Density, maximum zone-centre phonon frequency without LO shift and minimum optical phonon frequency of crystals of three elements

We calculated the density, maximum zone-centre phonon frequency without LO shift and minimum optical phonon frequency of 13 crystals of three elements with PET-OMAD-S, using UPET 0.3.1, and collected the results in the table below.

```
crystal,density (g/cm³),"max. phonon at Γ, no LO shift (cm⁻¹)",min. optical phonon at Γ (cm⁻¹)
Lu2ScZn9 (P-3m1),7.939,217.16,42.8
ZrTi3Si4 (Pmm2),4.757,391.88,64.2
Ga4InN5 (R3m),6.324,707.29,65.6
InBSb2 (P3m1),6.121,501.30,37.9
BaPtSi3 (I4mm),7.190,345.12,111.9
Hf2AlGa (Cmmm),10.400,314.67,55.0
Sc3AlPb (Pm-3m),4.735,447.93,31.1
V2TlS2 (I4/mmm),6.635,425.90,41.2
PbClF (half-Heusler),6.335,195.97,34.0
Al5P4N (Imm2),2.521,635.95,103.1
AlInBi2 (R3m),6.669,266.43,29.6
NbV4Si3 (I4/mcm),5.899,510.82,117.1
ZrAl2Ru (F-43m),6.466,319.89,140.8
```

On the whole, the density drops as the maximum zone-centre phonon frequency without LO shift rises, though not in every case. The tendency does not hold for Ga4InN5 and Sc3AlPb. With 707.29 cm⁻¹, Ga4InN5 has a higher maximum zone-centre phonon frequency without LO shift than Sc3AlPb (447.93 cm⁻¹), while its density, 6.324 g/cm³, is higher than that of Sc3AlPb (4.735 g/cm³). Hf2AlGa and ZrAl2Ru are almost level in maximum zone-centre phonon frequency without LO shift, at 314.67 cm⁻¹ and 319.89 cm⁻¹. In density they are well apart, at 10.400 g/cm³ and 6.466 g/cm³. The range of density runs from 2.521 g/cm³ for Al5P4N up to 10.400 g/cm³ for Hf2AlGa.